This entry gives the calculated maximum zone-centre phonon frequency without LO shift, volume per atom and formation energy for 11 crystals of three elements, obtained with PBEsol in VASP 6.6.1. The mean atomic mass listed here derives from the formula and needs no calculation.

```
crystal	max. phonon at Γ, no LO shift (cm⁻¹)	volume per atom (Å³)	formation energy (eV/atom)	mean atomic mass (u)
AlIn2Sb3 (Imm2)	299.99	32.71	-0.086	103.7
Ga2In3Sb5 (C2)	202.48	32.08	-0.088	109.3
Na6BiSb (P-6m2)	197.14	29.62	-0.402	58.6
SrSbP (P4/nmm)	353.92	28.09	-0.689	80.1
InTlPt (half-Heusler)	124.16	22.72	-0.243	171.4
MgCuBi (half-Heusler)	195.77	21.21	-0.137	98.9
LiClO3 (P2_1/m)	971.41	13.21	-0.755	18.1
Al3Cu2Ir (Cmmm)	352.23	13.07	-0.473	66.7
Hf3TiO8 (Immm)	804.26	11.84	-3.493	59.3
MnNi6Pt (Fm-3m)	293.05	11.31	-0.075	75.3
HfGeO4 (P-42_1m)	811.94	10.88	-2.632	52.5
```

- The table places LiClO3 at the top in maximum zone-centre phonon frequency without LO shift with 971.41 cm⁻¹ and InTlPt at the bottom with 124.16 cm⁻¹.
- As a rule, the maximum zone-centre phonon frequency without LO shift is lower where the mean atomic mass is higher, with some exceptions.
- One exception involves SrSbP and Na6BiSb. The mean atomic mass of SrSbP (80.1 u) exceeds that of Na6BiSb (58.6 u), while its maximum zone-centre phonon frequency without LO shift (353.92 cm⁻¹) is higher than that of Na6BiSb (197.14 cm⁻¹).
- The mean maximum zone-centre phonon frequency without LO shift is 862.54 cm⁻¹ for the 3 crystals that contain oxygen and 252.34 cm⁻¹ for all other entries.
- Compare Na6BiSb and Hf3TiO8. Their mean atomic masses almost agree, 58.6 u against 59.3 u, but their maximum zone-centre phonon frequencies without LO shift differ clearly, 197.14 cm⁻¹ against 804.26 cm⁻¹.